# Formation energy and lattice parameter a for a set of crystals of space group P3m1 that contain nitrogen

Calculations with Quantum ESPRESSO 7.5 at the PBEsol level have now been completed for 9 crystals of space group P3m1 that contain nitrogen, and the table gives their formation energy and lattice parameter a.

| crystal | formation energy (eV/atom) | a (Å) |
|---|---|---|
| TiCr3Mo4N8 | -0.78 | 2.78 |
| TaNbVN3 | -1.28 | 2.90 |
| ZrNb3C2N2 | -1.07 | 3.07 |
| AlB3As2N2 | -0.24 | 3.14 |
| InAlN2 | -0.66 | 3.31 |
| TaVN2 | -1.12 | 3.51 |
| GaSbAsN | 0.25 | 3.58 |
| ZnPbPN | 0.32 | 3.77 |
| AlInSbN | -0.01 | 3.88 |

As a rule, a higher formation energy goes along with a larger lattice parameter a in this table. For TiCr3Mo4N8 and TaVN2, things go the other way: TiCr3Mo4N8 leads in formation energy with -0.78 eV/atom against -1.12 eV/atom, but its lattice parameter a is smaller, at 2.78 Å compared with 3.51 Å. Among these crystals, ZnPbPN has the highest formation energy (0.32 eV/atom) and TaNbVN3 the lowest (-1.28 eV/atom).